## Point defects in crystals that contain tungsten compared by defect formation energy and maximum shift of a host atom

We start from 13 point defects in crystals that contain tungsten. For each of them the table gives the defect formation energy and maximum shift of a host atom, calculated at the PBE+D3(BJ) level with VASP 6.6.1.

| crystal | crystal structure | defect | defect formation energy (eV) | max. shift of a host atom (Å) |
|---|---|---|---|---|
| WSe2 | P6_3/mmc | Li interstitial, −4.5% biaxial strain in the (0001) plane, cell of 25 atoms | 0.10 | 0.943 |
| Nb3WSeS7 | P3m1 | S vacancy (site 3 of 7), cell of 35 atoms | 2.79 | 0.446 |
| TaWSe2S2 | P3m1 | Se-on-Ta antisite, cell of 24 atoms | 4.49 | 0.254 |
| WMoS4 | R3m | F interstitial, cell of 25 atoms | 0.11 | 0.218 |
| Nb2W2Se3S5 | P3m1 | S-on-W antisite (next to 3 S and 3 Se), cell of 36 atoms | 5.25 | 0.189 |
| W2SeS3 | P3m1 | W vacancy (next to 3 S and 3 Se), cell of 23 atoms | 5.37 | 0.121 |
| NbWTe2Se2 | P3m1 | W-on-Nb antisite, cell of 24 atoms | 0.92 | 0.102 |
| VW2MoS8 | Pmm2 | S-on-W antisite (site 1 of 2), cell of 24 atoms | 5.70 | 0.056 |
| TaWMo2S8 | Pmm2 | S-on-Mo antisite (site 2 of 2), cell of 24 atoms | 5.63 | 0.056 |
| W4SeS7 | P3m1 | S vacancy (site 1 of 7), cell of 47 atoms | 3.53 | 0.049 |
| NbWSe2S2 | P3m1 | Nb-on-W antisite, cell of 24 atoms | -0.83 | 0.039 |
| WMo3Se8 | P-6m2 | Mo vacancy (site 1 of 2), cell of 35 atoms | 5.41 | 0.028 |
| WMoSe4 | P-6m2 | Mo-on-W antisite, cell of 24 atoms | -0.39 | 0.006 |

Knowing the defect formation energy of a crystal here tells us little about its maximum shift of a host atom. The defect formation energy ranges from -0.83 eV for the Nb-on-W antisite in NbWSe2S2 to 5.70 eV for the S-on-W antisite in VW2MoS8.

We treat the defects as neutral, and the defect energies are given for exchange of atoms with the pure elements.